## Calculated mean nearest-neighbour distance and density of crystals that contain tin

Values of mean nearest-neighbour distance and density for 14 crystals that contain tin are given below. They were calculated with VASP at the PBEsol level. The atomic mass column is taken from the formula. It was not calculated.

```
crystal	structure	mean nearest-neighbour distance (Å)	density (g/cm³)	mean atomic mass (u)
LaNi2Sn2	I4/mmm	2.68	8.091	98.74
Ge5Sn	P2_1	2.51	6.079	80.31
Sn2Pb3S5	C2/m	2.88	6.794	101.93
Hf5CuSn3	P6_3/mcm	2.78	12.190	145.79
HfSn5O6	P-6	2.28	7.577	72.34
AgAuPdSn	Pmn2_1	2.85	12.761	132.49
Li2Sn2C3	R3m	2.16	4.916	41.05
K8Si3SnO12	Pm	2.06	3.293	29.49
In3Cu3Sn2	Pmm2	2.67	7.850	96.56
K2Mg5Sn3	I4/mmm	3.08	3.255	55.59
GaIn2Ag12Sn	I4/mmm	2.89	10.153	107.03
Si2Sn3	R3m	2.57	4.821	82.46
BaSr3Sn2O8	Cm	2.17	5.974	54.69
Ag2HgSnTe4	Fmm2	2.75	6.596	130.68
```

AgAuPdSn has the highest density in the table, at 12.761 g/cm³. K2Mg5Sn3 has the lowest, at 3.255 g/cm³. A higher density tends to go with a higher mean atomic mass. This is a tendency, not a strict rule.

The tendency does not hold for LaNi2Sn2 and Ag2HgSnTe4. Here LaNi2Sn2 has the higher density, 8.091 g/cm³ against 6.596 g/cm³, but a lower mean atomic mass, 98.74 u against 130.68 u. Ag2HgSnTe4 has the heavier atoms, yet it is less dense than LaNi2Sn2. Its atoms take up more room: 32.90 Å³ per atom against 20.27 Å³. Density is the mean atomic mass divided by the volume per atom, so the larger volume outweighs the heavier atoms. Mean density: 9.837 g/cm³ for the 3 crystals that contain silver, 6.440 g/cm³ for the rest.

Not all of these crystals are known to be makeable. The calculations do not settle this, and some exist only on paper.